This table holds substitution energy and maximum gap near the Fermi level for 10 point defects in crystals that contain chlorine. The values come from PBEsol calculations in VASP 6.6.1.

```
crystal,crystal structure,defect,substitution energy (eV),max. gap near the Fermi level (eV)
Li2BrCl,Imma,"Se-doped, cell of 32 atoms",2.885,3.922
Cs3Rb3IBr2Cl3,Cmm2,"S-doped, cell of 36 atoms",3.107,3.323
NaCl,Immm,"Te-doped, +0.75% biaxial strain in the (110) plane, cell of 32 atoms",4.081,3.042
CdCl2,–,"Se-doped, sheet, cell of 36 atoms",2.653,2.876
Cs6Cl4O,R-3c,"S-doped, cell of 44 atoms",2.764,2.378
Na6BrClO2,Fm-3m,"I-doped, cell of 40 atoms",0.578,2.002
ZrNCl,–,"I-doped, sheet, cell of 24 atoms",0.950,1.800
NaLiAg2Cl4,Pmm2,"Pb-doped, cell of 32 atoms",3.024,1.583
Ag5PS4Cl2,Amm2,"Si-doped, cell of 48 atoms",-0.577,1.304
CsRbAgSbCl6,F-43m,"As-doped, cell of 40 atoms",0.716,0.926
```

The substitution energy tends to be higher where the maximum gap near the Fermi level is larger. Compare Se-doped CdCl2 and Pb-doped NaLiAg2Cl4: the maximum gap near the Fermi level is 2.876 eV against 1.583 eV, the substitution energy 2.653 eV against 3.024 eV, so Se-doped CdCl2 combines a larger maximum gap near the Fermi level with a substitution energy that is lower.

Likewise, Se-doped Li2BrCl has a larger maximum gap near the Fermi level than Te-doped NaCl (3.922 eV against 3.042 eV), while its substitution energy is lower: 2.885 eV against 4.081 eV. The maximum gap near the Fermi level is largest for Se-doped Li2BrCl (3.922 eV) and smallest for As-doped CsRbAgSbCl6 (0.926 eV).